This table holds calculated change in volume per atom, distance to the site's neighbours and maximum gap near the Fermi level for 12 point defects in crystals that contain gallium. The method was LDA, and the program was CP2K.

```
crystal,crystal structure,defect,change in volume (%),mean distance to neighbours (Å),max. gap near the Fermi level (eV)
GaP,zinc blende,"Mg-doped, cell of 32 atoms",1.082,2.457,1.5
GaN,wurtzite,"12.5% O, +2% biaxial strain in the (0001) plane",1.196,2.018,1.3
Ga4InP5,R3m,8.33% Zn,-0.478,2.334,1.1
Al5GaSb6,Cm,8.33% Te,0.764,2.731,0.9
Ga4As3P,R3m,6.25% Zn,-0.325,2.389,0.6
Ga3In2P5,Imm2,"Sn-doped, cell of 30 atoms",2.291,2.543,0.6
AlGa4Sb5,Cm,"Si-doped, cell of 30 atoms",-1.887,2.407,0.5
Al3GaIn2Sb6,Cm,8.33% Te,1.494,2.826,0.4
Ga2In3P5,I-4m2,20% Te,9.897,2.781,0.3
Ga2Se3,Cc,25% Ge,3.134,2.508,0.3
GaIn3Te2Se2,P3m1,12.5% I,0.493,2.941,0.2
GaAgTe2,I-42d,"Hg-doped, cell of 32 atoms",0.890,2.772,0.2
```

In most cases, where the maximum gap near the Fermi level is larger, the distance to the site's neighbours is smaller. Compare Al5GaSb6 with 8.33% Te and Si-doped AlGa4Sb5. Al5GaSb6 with 8.33% Te has the larger maximum gap near the Fermi level, 0.9 eV against 0.5 eV. Its distance to the site's neighbours, 2.731 Å, is still larger than the 2.407 Å of Si-doped AlGa4Sb5.